## Calculated lattice parameter a and Fermi velocity, crystals of space group F-43m

Calculated values of lattice parameter a and Fermi velocity for 13 crystals of space group F-43m are given below. All runs used LDA in SIESTA.

```
crystal   a (Å)  mean Fermi velocity (×10⁵ m/s)
Li2CuSn    6.15                            10.4
Li2InNi    6.04                             7.0
InCoNiCu   5.85                             2.3
Li2InPt    6.24                             9.1
NiCuAgSn   6.12                             8.6
Cu2AuSb    6.35                             5.5
Ni2CuAg    5.73                             1.6
LiAgPtSn   6.35                            10.6
InCoCuPd   6.01                             2.6
LiMgPtSn   6.38                             9.9
Li2InAg    6.40                            10.6
Li2InAu    6.37                            10.9
Li2InPd    6.25                             9.0
```

At the top of the range for Fermi velocity stood Li2InAu with 10.9 ×10⁵ m/s, and at the bottom stood Ni2CuAg with 1.6 ×10⁵ m/s. A larger lattice parameter a tended to go with a higher Fermi velocity in this table. Against this tendency, the Fermi velocity of Cu2AuSb (5.5 ×10⁵ m/s) was lower than that of Li2CuSn (10.4 ×10⁵ m/s), even though Cu2AuSb had the larger lattice parameter a (6.35 Å against 6.15 Å). The mean Fermi velocity was 9.7 ×10⁵ m/s among the 8 crystals that contain lithium and 4.1 ×10⁵ m/s among the rest.